The table below lists the change in volume per atom and distance to the site's neighbours of 7 point defects in crystals that contain oxygen, all calculated with rev-vdW-DF2 in Quantum ESPRESSO.

```
crystal  crystal structure                      defect  change in volume (%)  mean distance to neighbours (Å)
CuSnO2                P4mm                      25% Ga                  1.14                           1.9332
CuSn5O6               P4mm                      20% Ga                 −3.28                           2.0669
CuSn3O4               P4mm  Sb-doped, cell of 32 atoms                 −0.02                           2.1224
Sn5PbO6               P4mm                      20% Bi                 −2.42                           2.2785
WMoO6               Pmn2_1                    4.17% Cl                  9.53                           2.4479
ZnPb2O3               P4mm                      25% Tl                 −5.96                           2.4524
TiBrO                 Pmmn                      25% Te                  5.84                           2.6171
```

WMoO6 with 4.17% Cl has the largest change in volume per atom in the table at 9.53 %, and ZnPb2O3 with 25% Tl the smallest at −5.96 %. I don't see any clear relation between distance to the site's neighbours and change in volume per atom in this table. Look at WMoO6 with 4.17% Cl and ZnPb2O3 with 25% Tl: distance to the site's neighbours of 2.4479 Å and 2.4524 Å, nearly equal, change in volume per atom of 9.53 % and −5.96 %, clearly not.